This brief covers 11 sheets that contain sulfur. For each, it gives electron affinity, layer spacing, mean nearest-neighbour distance and energy above the bulk. The values come from PBE+D3(BJ) calculations run in GPAW.

```
crystal        form  electron affinity (eV)  layer spacing (Å)  mean nearest-neighbour distance (Å)  energy above the bulk (J/m²)
In3Se2S    2 layers                   4.623             8.2546                                 2.59                           0.3
HfSn2SeS5  2 layers                   5.585             5.9020                                 2.58                           0.3
ZrHfSeS3   2 layers                   5.253             5.8700                                 2.56                           0.4
ZrSn2S6    2 layers                   5.666             5.8297                                 2.56                           0.3
ZrSnS4     3 layers                   6.381             5.8081                                 2.55                           0.4
Hf3TiS8    2 layers                   5.597             5.7385                                 2.49                           0.4
SiSn3S8    2 layers                   5.344             5.8293                                 2.44                           0.3
WS2        2 layers                   3.922             6.0689                                 2.41                           0.6
MoS2       4 layers                   4.364             6.0133                                 2.40                           0.6
PtS2       3 layers                   4.870             4.7268                                 2.39                           0.6
GaS        4 layers                   4.036             7.6897                                 2.36                           0.3
```

Sorting by layer spacing roughly reverses the order by electron affinity. The crystals with a larger layer spacing mostly show a smaller electron affinity. ZrSn2S6 and PtS2 form an exception. ZrSn2S6 has a larger layer spacing (5.8297 Å against 4.7268 Å). Its electron affinity is larger all the same (5.666 eV against 4.870 eV). Another departure involves In3Se2S and WS2. With 8.2546 Å, In3Se2S exceeds the 6.0689 Å of WS2 in layer spacing. The electron affinity of In3Se2S still does not follow. At 4.623 eV, it is larger than the 3.922 eV of WS2. By layer spacing, ZrHfSeS3 and ZrSnS4 are almost equal, at 5.8700 Å and 5.8081 Å. By electron affinity, they are not, at 5.253 eV and 6.381 eV. The 4 crystals that contain tin have a mean electron affinity of 5.744 eV. The others average 4.666 eV.